Using SevenNet 0.13.0 with SevenNet-l3i5, we calculated the volume per atom, formation energy and maximum zone-centre phonon frequency without LO shift of 16 crystals that contain tellurium. The results are tabulated here.

\begin{tabular}{lrrrr}
\hline
crystal & structure & volume per atom (Å³) & formation energy (eV/atom) & max. phonon at Γ, no LO shift (cm⁻¹) \\
\hline
AlGaTeO6 & P-42\_1m & 10.4 & -1.80 & 757 \\
SiTeO4 & Cmmm & 11.0 & -1.54 & 746 \\
MgSn2TeO6 & Fm-3m & 12.8 & -1.35 & 761 \\
CsScTeSe & Pmm2 & 45.1 & -1.26 & 228 \\
Mg6TeSe2S3 & P4/mmm & 20.4 & -1.18 & 292 \\
Mg3Te2Se & P6\_3mc & 31.8 & -0.99 & 279 \\
Zn5TeSe3S & Imm2 & 24.1 & -0.67 & 270 \\
MgZnCdTe3 & P3m1 & 33.5 & -0.60 & 243 \\
Zn5Te2Se2S & R3m & 25.3 & -0.60 & 288 \\
Bi2TeCl2O & P-4m2 & 24.9 & -0.43 & 213 \\
Zn3Te2Se & P-3m1 & 22.5 & -0.25 & 134 \\
CdCu2GeTe4 & Ama2 & 29.5 & -0.18 & 211 \\
InCuTe2 & R-3m & 25.4 & -0.12 & 120 \\
LiBTe2 & P3m1 & 23.0 & -0.08 & 537 \\
CuBiTe2 & P3m1 & 33.1 & -0.04 & 176 \\
SbTe & rock salt & 31.8 & 0.00 & 38 \\
\hline
\end{tabular}

- Crystals with a higher maximum zone-centre phonon frequency without LO shift tend to have a lower formation energy.
- This does not hold for LiBTe2 and CsScTeSe: LiBTe2 has the higher maximum zone-centre phonon frequency without LO shift (537 cm⁻¹ against 228 cm⁻¹), but its formation energy is higher (-0.08 eV/atom against -1.26 eV/atom).
- The 4 crystals that contain oxygen have a mean formation energy of -1.28 eV/atom, the others -0.50 eV/atom.